The following table contains calculated values of the change in volume per atom and density of states near the Fermi level for 9 point defects in crystals that contain aluminium. The calculations were carried out in VASP with PBE.

```
crystal,crystal structure,defect,change in volume (%),DOS within 0.4 eV of the Fermi level (states/eV per atom)
V4AlC3,P6_3/mmc,5.56% B,0.3,0.42
ZnAl2,P-3m1,"12.5% Ga, −3% biaxial strain in the (0001) plane",0.4,0.32
AlInSbAs,R3m,14.3% Se,0.5,0.43
Al2CuIr,Pmmm,"25% Si, −3% biaxial strain in the (100) plane",1.4,0.36
Al2NiCu,P4/mmm,25% Pt,1.6,0.28
ScAl3,P4/mmm,"16.7% Ge, −1.5% biaxial strain in the (001) plane",1.8,0.42
Al4CoNi3,Fmmm,6.25% Cd,1.9,0.52
AlCuPt2,P4/mmm,25% Sn,3.4,0.24
TiAlC2,R-3m,"S-doped, cell of 28 atoms",3.6,0.35
```

Of the crystals listed, S-doped TiAlC2 has the largest change in volume per atom, at 3.6 %, and V4AlC3 with 5.56% B the smallest, at 0.3 %. The values of the change in volume per atom and of the density of states near the Fermi level show no evident relation to each other in this table.